### Computed lattice parameter a and minimum direct gap for crystals of space group F-43m that contain oxygen

For 9 crystals of space group F-43m that contain oxygen, we calculated the lattice parameter a and minimum direct gap with WC in GPAW, and the results are collected in the table below. From the formula alone, the mean atomic mass is fixed, so it is not a computed result.

```
crystal      a (Å)  mean atomic mass (u)  minimum direct gap (eV)
SiSn6O8     10.279                    58                    1.601
ZnGa4CdO8    8.534                    42                    1.895
SiPb6O8     10.564                    93                    2.302
SiGe6O8      9.828                    39                    2.441
BaSrHfTiO6   8.079                    55                    2.472
Sc4ZnCdO8    8.831                    35                    3.031
ZnAl4CdO8    8.263                    30                    3.176
TiSiO4       7.926                    23                    4.326
ZrSiO4       8.245                    31                    5.146
```

Of all entries, ZrSiO4 has the largest minimum direct gap (5.146 eV) and SiSn6O8 the smallest (1.601 eV). Across the table, minimum direct gap and mean atomic mass broadly move in opposite directions.

One departure from this trend involves SiPb6O8 and SiSn6O8: although the minimum direct gap of SiPb6O8 is larger (2.302 eV versus 1.601 eV), its mean atomic mass, 93 u, is higher than that of SiSn6O8, 58 u. Down the group, the minimum direct gap varies non-monotonically (SiGe6O8 2.441 eV, SiSn6O8 1.601 eV, SiPb6O8 2.302 eV).